### Crystals that contain fluorine, calculated volume per atom and density

This table gives 10 crystals that contain fluorine with their volume per atom and density, calculated in UPET 0.3.1 with PET-MAD-S 1.6.

| crystal | volume per atom (Å³) | density (g/cm³) |
|---|---|---|
| Cd2SnF6 (I4/mmm) | 14.0 | 6.03 |
| CaHfF6 (Fm-3m) | 19.2 | 3.60 |
| Cs2PdF6 (Fm-3m) | 20.3 | 4.43 |
| Hf2SeSF4 (P4/mmm) | 21.3 | 5.31 |
| ZnF2 (rutile) | 11.5 | 4.96 |
| MgHfF6 (R-3) | 15.7 | 4.18 |
| CaTiF6 (Fm-3m) | 17.5 | 2.40 |
| CaLiAlF6 (P-31c) | 11.6 | 2.99 |
| AgAuF4 (I4/mcm) | 14.8 | 7.12 |
| LiAg3H4F8 (R-3m) | 12.4 | 4.06 |

Here density says little about volume per atom. Density is the mean atomic mass divided by the volume per atom. With mass in u and volume in Å³, multiplying by 1.6605 gives g/cm³. Hf2SeSF4 has the largest volume per atom at 21.3 Å³. ZnF2 has the smallest volume per atom at 11.5 Å³.

These calculations do not show whether all of these crystals can be made. Some exist only on paper.